**Band gaps for a set of crystals of space group I-42d**

We calculated the band gaps for 12 crystals of space group I-42d and collected the results in the table below. The method was PBEsol, and the program was FLEUR MaX-R8.1. As a first step, done beforehand, the crystal structures had been relaxed with r2SCAN. The mean atomic mass in the table was not a result of the calculations. It followed directly from the chemical formula.

```
crystal,band gap (eV),mean atomic mass (u)
TlAgS2,0.0,94.09
GaAuS2,0.0,82.70
InCuTe2,0.0,108.39
CuInS2,0.0,60.62
CdSnP2,0.3,73.27
CdSiAs2,0.5,72.58
MgSiAs2,1.1,50.56
AgPN2,1.9,41.71
LiInS2,2.1,46.47
GeS2,2.5,45.58
BeGeN2,3.1,27.41
LiAlS2,3.4,24.51
```

The band gap and the mean atomic mass tended to move in opposite directions. Crystals whose band gap was larger mostly had a mean atomic mass that was lower. The trend did not hold for every pair. CdSnP2 had the larger band gap (0.3 eV against 0.0 eV), yet its mean atomic mass (73.27 u) was higher than that of CuInS2 (60.62 u). Band gaps from PBEsol usually fall below the measured values.